For 9 crystals that contain sodium, the table gives the volume per atom, elastic constant C33, elastic constant C44 and elastic constant C13 that MACE-MPA-0 calculations in MACE 0.3.16 yield.

| crystal | volume per atom (Å³) | C33 (GPa) | C44 (GPa) | C13 (GPa) |
|---|---|---|---|---|
| NaPb (P4/mmm) | 29.2 | 27.8 | 14.2 | 17.3 |
| KNa2PS4 (I-42m) | 25.7 | 28.3 | 9.9 | 16.3 |
| NaPt2S3 (R-3m) | 21.0 | 38.5 | 4.5 | 26.1 |
| NaSrGa6 (P4/mmm) | 21.6 | 51.1 | 24.6 | 27.9 |
| Na6IClO2 (P4/mmm) | 20.7 | 56.1 | 21.3 | 15.4 |
| NaEuGa6 (P4/mmm) | 20.6 | 56.6 | 26.2 | 28.3 |
| NaLiFe2As2 (P4mm) | 15.8 | 116.8 | 32.0 | 49.6 |
| NaLi2CuO2 (I4mm) | 12.1 | 128.2 | 18.3 | 44.5 |
| Na3LiNb2Sb2O12 (R3) | 11.9 | 216.0 | 71.7 | 78.0 |

Of all entries, NaPb has the largest volume per atom, at 29.2 Å³, and Na3LiNb2Sb2O12 the smallest volume per atom, at 11.9 Å³. When we move to crystals whose elastic constant C33 is higher, the volume per atom mostly becomes smaller. NaSrGa6 runs against this tendency: its elastic constant C33 is higher than that of NaPt2S3 (51.1 GPa against 38.5 GPa), yet its volume per atom is larger (21.6 Å³ against 21.0 Å³).